**Maximum atomic spin moments across crystals of two elements**

For 12 crystals of two elements we have calculated the maximum atomic spin moments with PBEsol, and the runs were done in FLEUR. The results are tabulated below. Before these calculations, all structures were relaxed with r2SCAN. No calculation was needed for the mean atomic mass, which is fixed by the formula.

| crystal | structure | max. spin moment of an atom (μB) | mean atomic mass (u) |
|---|---|---|---|
| MnO | rock salt | 4.26 | 35.47 |
| CrO2 | P4_2/mnm | 1.83 | 28.00 |
| VAg3 | P4/mmm | 1.78 | 93.64 |
| VAu3 | P4/mmm | 1.59 | 160.46 |
| VO2 | rutile | 0.91 | 27.65 |
| VO2 | P4_2/mnm | 0.90 | 27.65 |
| NiPt3 | Cu3Au type | 0.76 | 160.98 |
| TiCu2 | Cmcm | 0.56 | 58.32 |
| VAu | P4/nmm | 0.46 | 123.96 |
| TiN | WC type | 0.26 | 30.94 |
| Ti3Cu4 | I4/mmm | 0.26 | 56.83 |
| TiAl5 | R32 | 0.00 | 30.46 |

For maximum atomic spin moment, the extremes are MnO at 4.26 μB and TiAl5 at 0.00 μB, the former being the largest and the latter the smallest in the set. In this table there is no clear relation between mean atomic mass and maximum atomic spin moment. Mean maximum atomic spin moment: 0.27 μB for the 4 crystals that contain titanium, 1.56 μB for all the others.